# Worked example: the effective hole mass and effective electron mass of crystals of three elements

For 18 crystals of three elements, the effective hole mass and effective electron mass were computed with revPBE. The program used was GPAW 26.7.0. The table summarises the results. All structures had been relaxed beforehand, using PBE. We should point out that the mean atomic mass is simply obtained from the formula and was not calculated.

\begin{tabular}{lrrr}
\hline
crystal & hole mass (mₑ) & electron mass (mₑ) & mean atomic mass (u) \\
\hline
SiGeS4 (P2\_1) & 1.6 & 1.233 & 38 \\
BiSbSe3 (Cc) & 0.7 & 0.250 & 114 \\
LiMgP (Pnma) & 0.3 & 0.311 & 21 \\
CaY2Se4 (spinel) & 0.7 & 0.519 & 76 \\
Si3GeC4 (P3m1) & 0.6 & 0.495 & 26 \\
CdBi2S4 (I-42d) & 0.7 & 0.231 & 94 \\
Zr3HfS8 (P-4m2) & 0.4 & 0.197 & 59 \\
HfGeO4 (P2\_1/c) & 1.9 & 0.411 & 53 \\
Cd2SO4 (P2/c) & 0.6 & 0.361 & 46 \\
MgSiO3 (Ibam) & 2.3 & 0.499 & 20 \\
Cs2TeSe2 (Cmc2\_1) & 1.7 & 0.526 & 110 \\
MgHgS2 (R3m) & 0.3 & 0.117 & 72 \\
Mg6TeSe5 (P3m1) & 0.5 & 0.204 & 56 \\
TiSiO4 (Cmmm) & 1.9 & 0.813 & 23 \\
Zr3Si3N8 (R3) & 2.0 & 0.969 & 34 \\
Al2SbAs (Cm) & 0.2 & 0.326 & 63 \\
Zn6TeSe5 (P3m1) & 0.3 & 0.095 & 76 \\
CaLiAs (P-62m) & 0.3 & 0.303 & 41 \\
\hline
\end{tabular}

In most cases, a crystal whose effective electron mass is larger also has an effective hole mass that is larger. The tendency does not hold for every pair. Compare SiGeS4 and MgSiO3: SiGeS4 has the larger effective electron mass (1.233 mₑ against 0.499 mₑ), while its effective hole mass is smaller (1.6 mₑ against 2.3 mₑ). One more exception can be observed. Here Al2SbAs shows a larger effective electron mass than Zr3HfS8, with 0.326 mₑ against 0.197 mₑ, while the effective hole mass of Al2SbAs (0.2 mₑ) is smaller than that of Zr3HfS8 (0.4 mₑ). The effective electron mass ranges from 0.095 mₑ for Zn6TeSe5 to 1.233 mₑ for SiGeS4. Compare CaY2Se4 with Cs2TeSe2. With an effective electron mass of 0.519 mₑ and 0.526 mₑ respectively, they are very close in this respect, whereas the effective hole mass is 0.7 mₑ for CaY2Se4 and 1.7 mₑ for Cs2TeSe2.